This table presents the minimum direct gaps of 6 crystals of space group Amm2. The values were computed with PBEsol using VASP 6.6.1. Unlike the other columns, the mean atomic mass is determined by the formula alone and was not calculated.

| crystal | minimum direct gap (eV) | mean atomic mass (u) |
|---|---|---|
| AlGa3Sb4 | 0.16 | 90 |
| Ag2BrCl | 1.38 | 83 |
| NbGaPb2O6 | 2.03 | 67 |
| Be7HgTe2Se6 | 1.78 | 62 |
| GaAl3As4 | 1.06 | 56 |
| K2TiMoO6 | 1.32 | 32 |

No clear relation between the mean atomic mass and the minimum direct gap appears in this table. The minimum direct gap is largest for NbGaPb2O6, with 2.03 eV, and smallest for AlGa3Sb4, with 0.16 eV.

Not every crystal considered here is necessarily one that can be made, because calculations of this kind do not show this, and some exist only on paper.